This entry recorded the density, mean nearest-neighbour distance and elastic constant C12 of 8 crystals that contain cadmium. All values were calculated at the revPBE level with SIESTA 5.4.2.

| crystal | structure | density (g/cm³) | mean nearest-neighbour distance (Å) | C12 (GPa) |
|---|---|---|---|---|
| Li3Cd | Fm-3m | 3.01 | 2.88 | 20.53 |
| GaInCdSe4 | I-4 | 4.88 | 2.56 | 21.94 |
| CdPbTe2 | R-3m | 7.21 | 3.17 | 28.89 |
| CdAg | WC type | 9.09 | 3.01 | 59.06 |
| CdPbSe2 | R-3m | 7.15 | 2.98 | 35.90 |
| MgCd3Se4 | P3m1 | 4.61 | 2.69 | 33.83 |
| MgCd3Te4 | P3m1 | 4.82 | 2.89 | 24.94 |
| CdPd | WC type | 9.89 | 2.86 | 73.86 |

The table showed a tendency for crystals of higher density to have a higher elastic constant C12. The tendency did not hold for GaInCdSe4 and MgCd3Se4. With a higher density (4.88 g/cm³ against 4.61 g/cm³), GaInCdSe4 nevertheless had the lower elastic constant C12 of the two (21.94 GPa against 33.83 GPa). The highest elastic constant C12 was calculated for CdPd, at 73.86 GPa, and the lowest elastic constant C12 for Li3Cd, at 20.53 GPa.